# Density of states near the Fermi level and mean nearest-neighbour distance: results for elemental crystals

Here are the calculated density of states near the Fermi level and mean nearest-neighbour distance of 15 elemental crystals. Method: r2SCAN, run in VASP 6.6.1.

```
crystal        DOS within 0.2 eV of the Fermi level (states/eV per atom)  mean nearest-neighbour distance (Å)
Ti (Fddd)                                                            1.9                               2.7656
Ti (fcc)                                                             1.6                               2.9095
Pd (Fd-3m)                                                           1.5                               2.7084
Nb (Pm-3n)                                                           1.4                               2.7205
Cs (bcc)                                                             1.2                               5.4184
Mo (hcp)                                                             1.2                               2.7395
Nb (Cccm)                                                            1.0                               2.8288
Sn (fcc)                                                             0.5                               3.3857
Tl (bcc)                                                             0.5                               3.3902
Na (hcp)                                                             0.5                               3.7197
Cd (I4/mmm)                                                          0.3                               2.9207
Ag (P6_3/mmc)                                                        0.3                               2.8995
Ag (I4/mmm)                                                          0.3                               2.8336
Pb (diamond)                                                         0.3                               3.0084
Ge (R-3)                                                             0.1                               2.4651
```

We see no clear link between the mean nearest-neighbour distance and the density of states near the Fermi level here. The largest mean nearest-neighbour distance is found for Cs (5.4184 Å), the smallest mean nearest-neighbour distance for Ge (2.4651 Å). The mean nearest-neighbour distance of Ti (fcc) is 2.9095 Å, close to the 2.8995 Å of Ag (P6_3/mmc). Yet the density of states near the Fermi level is 1.6 states/eV per atom for Ti (fcc) and 0.3 states/eV per atom for Ag (P6_3/mmc).